**Results for crystals that contain tin: Poisson's ratio, Debye temperature, Young's modulus and volume per atom**

The table below lists the Poisson's ratio, Debye temperature, Young's modulus and volume per atom of 6 crystals that contain tin, calculated with PBEsol in GPAW.

| crystal | structure | Poisson's ratio | elastic Debye temperature (K) | Young's modulus (GPa) | volume per atom (Å³) |
|---|---|---|---|---|---|
| MgSnN2 | R-3m | 0.2050 | 653.91 | 302.5 | 11.182 |
| MnNi6Sn | Fm-3m | 0.3050 | 448.26 | 228.0 | 11.657 |
| TiSnO4 | I-4m2 | 0.3793 | 439.92 | 129.5 | 12.659 |
| Sn3PbS4 | Pm-3m | 0.2803 | 267.79 | 83.0 | 24.047 |
| CeSn3 | Cu3Au type | 0.2687 | 247.57 | 100.0 | 24.878 |
| LuCdSn | half-Heusler | 0.4223 | 119.34 | 27.1 | 25.438 |

The largest volume per atom in the table belongs to LuCdSn (25.438 Å³), and the smallest to MgSnN2 (11.182 Å³). Without exception, a crystal placed higher by volume per atom is placed lower by Debye temperature.